Below are the work function and density of states near the Fermi level of 19 films with (110) faces. All values were calculated with HSE06, using the unnamed plane-wave code. The crystal structures had been relaxed with r2SCAN beforehand.

```
crystal,crystal structure,film,work function (eV),DOS within 0.2 eV of the Fermi level (states/eV per atom)
TiRu2Si(110),Heusler,6.3 Å,4.4,0.3
Sc5As4Se(110),I4/m,18.1 Å,3.6,0.2
WP2(110),C2/m,8.7 Å,5.0,0.3
Al5CoRu4(110),P4/mmm,4.2 Å,4.7,0.4
Ta2Ni3(110),P4/nmm,6.6 Å,4.7,0.5
Ti2TaBi(110),P4/mmm,12.3 Å,4.2,0.5
ZrAg5(110),P4/mmm,6.2 Å,4.0,0.4
VRu(110),CsCl type,16.8 Å,4.6,1.0
FeSi(110),CsCl type,13.5 Å,4.9,0.2
Ti4Al5Ag(110),P4/mmm,4.0 Å,3.9,0.8
Ti4CO(110),I4_1md,9.9 Å,3.3,0.5
Sc5NiAg4(110),P4/mmm,6.9 Å,3.4,0.7
InAu3Sb2(110),I4/mmm,11.2 Å,4.7,0.4
YPt2Ge2(110),P4/nmm,4.2 Å,4.1,0.3
MoAs2(110),C2/m,6.1 Å,4.8,0.5
Nb4WMo5(110),P4/mmm,6.8 Å,4.7,0.9
AlPd(110),P2_13,13.7 Å,4.6,0.3
Sc3AuRu2(110),P4/mmm,9.2 Å,4.0,0.5
Ta8Co(110),I4/mmm,6.8 Å,5.0,0.8
```

Mean work function: 3.7 eV for the 3 crystals that contain scandium, 4.5 eV for the rest. Between the work function and the density of states near the Fermi level there is no clear relation in this data.